This table lists the band gap and mean nearest-neighbour distance of 13 sheets that contain silicon, calculated with PBE+D3(BJ) in GPAW 26.7.0.

| crystal | form | band gap (eV) | mean nearest-neighbour distance (Å) |
|---|---|---|---|
| Si2CO2 | 2 layers | 2.680 | 1.726 |
| SiSn3S8 | single layer | 1.226 | 2.443 |
| Si2AsP | 2 layers | 1.091 | 2.304 |
| Si3Ge3As2P4 | 2 layers | 1.042 | 2.325 |
| SiGe5P6 | 2 layers | 0.787 | 2.338 |
| SiSeS | single layer | 0.631 | 2.376 |
| Cr2SiGeTe6 | 2 layers | 0.313 | 2.554 |
| ZnSiCS | 2 layers | 0.000 | 1.957 |
| SiSnTe2S2 | single layer | 0.000 | 2.504 |
| BeSiTeC | 4 layers | 0.000 | 2.020 |
| HgSiSeC | 4 layers | 0.000 | 2.071 |
| Ta2SiS2 | parallel, S over Ta | 0.000 | 2.503 |
| SiPbAs2 | 3 layers | 0.000 | 2.460 |

These data do not suggest a clear dependence of the mean nearest-neighbour distance on the band gap.